## A table of ionisation energy and surface energy for films with (010) faces

Listed below are 9 films with (010) faces with their ionisation energy and surface energy, each worked out in GPAW with PBEsol.

```json
[
  {"crystal": "ScAlN2(010)", "crystal structure": "Pmmn", "film": "6.5 Å", "ionisation energy (eV)": 4.034, "surface energy (J/m²)": 1.2},
  {"crystal": "LiTa2AgTe6(010)", "crystal structure": "C2/m", "film": "5.5 Å", "ionisation energy (eV)": 4.839, "surface energy (J/m²)": 0.8},
  {"crystal": "AlGa4SbAs4(010)", "crystal structure": "Cm", "film": "6.1 Å", "ionisation energy (eV)": 5.015, "surface energy (J/m²)": 0.7},
  {"crystal": "AlGa4As5(010)", "crystal structure": "Cm", "film": "8.1 Å", "ionisation energy (eV)": 5.077, "surface energy (J/m²)": 0.7},
  {"crystal": "Al2Ga3Sb3As2(010)", "crystal structure": "Cm", "film": "6.3 Å", "ionisation energy (eV)": 4.933, "surface energy (J/m²)": 0.7},
  {"crystal": "AlGa2As3(010)", "crystal structure": "Cmc2_1", "film": "6.9 Å", "ionisation energy (eV)": 5.149, "surface energy (J/m²)": 0.6},
  {"crystal": "Na2CuF4(010)", "crystal structure": "P2_1/c", "film": "13.8 Å", "ionisation energy (eV)": 5.249, "surface energy (J/m²)": 0.5},
  {"crystal": "Mg2Cd3Te3Se2(010)", "crystal structure": "Cm", "film": "8.9 Å", "ionisation energy (eV)": 5.635, "surface energy (J/m²)": 0.3},
  {"crystal": "Na2MnCl4(010)", "crystal structure": "Pbam", "film": "11.7 Å", "ionisation energy (eV)": 5.224, "surface energy (J/m²)": 0.3}
]
```

No crystal here goes above the ionisation energy of Mg2Cd3Te3Se2(010), which is 5.635 eV, or below that of ScAlN2(010), which is 4.034 eV. If you sort the crystals by ionisation energy, the surface energy generally falls as you go, if not at every single step. Na2CuF4(010) goes against this: its ionisation energy is higher than that of Na2MnCl4(010) (5.249 eV against 5.224 eV), yet its surface energy is higher (0.5 J/m² against 0.3 J/m²). The mean ionisation energy is 4.842 eV among the 5 crystals that contain aluminium, compared with 5.237 eV among the rest.